Density and mean nearest-neighbour distance computed for crystals that contain carbon

The following table gives calculated density and mean nearest-neighbour distance for 15 crystals that contain carbon. The calculations used LDA and were carried out with VASP.

```
crystal            density (g/cm³)  mean nearest-neighbour distance (Å)
Hf2SnC (P6_3/mmc)             12.2                               2.4401
Ti3Cr3C2N4 (P3m1)              6.1                               2.0217
SiC7 (P-43m)                   3.5                               1.6170
ZrVC2 (P4/mmm)                 6.5                               2.1778
MoC (zinc blende)              7.2                               2.0033
NbSiC2 (P6_3mc)                5.0                               1.9443
SnC (R-3m)                     6.8                               1.8624
Si7GeSnC7 (R3m)                4.1                               1.9417
Si5SnPbC5 (P3m1)               5.5                               1.9900
Zr5CN4 (R-3m)                  7.4                               2.2704
TaWC2 (P4/mmm)                15.4                               2.1852
Nb2W3C2N3 (Pm)                13.0                               2.1758
Si4PbC5 (R3m)                  5.5                               1.8953
HfTiCN (P-6m2)                 9.9                               2.1666
Mo2GeC (P3m1)                  7.9                               2.2627
```

Values of the density lie between 3.5 g/cm³, for SiC7, and 15.4 g/cm³, for TaWC2. Crystals with a larger mean nearest-neighbour distance tend to have a higher density as well, although the relation is not strict.

Zr5CN4 and Nb2W3C2N3 run against the tendency: with a mean nearest-neighbour distance of 2.2704 Å against 2.1758 Å, Zr5CN4 has the larger mean nearest-neighbour distance, whereas its density, 7.4 g/cm³ against 13.0 g/cm³, is lower. Another exception is found for Si5SnPbC5 and SnC. Of the two, Si5SnPbC5 has the larger mean nearest-neighbour distance, at 1.9900 Å against 1.8624 Å, while its density (5.5 g/cm³) is lower than that of SnC (6.8 g/cm³). The 5 crystals that contain silicon have a mean density of 4.7 g/cm³, compared with 9.2 g/cm³ for the others. ZrVC2 and Nb2W3C2N3 have nearly the same mean nearest-neighbour distance (2.1778 Å and 2.1758 Å) but clearly different values of the density (6.5 g/cm³ and 13.0 g/cm³).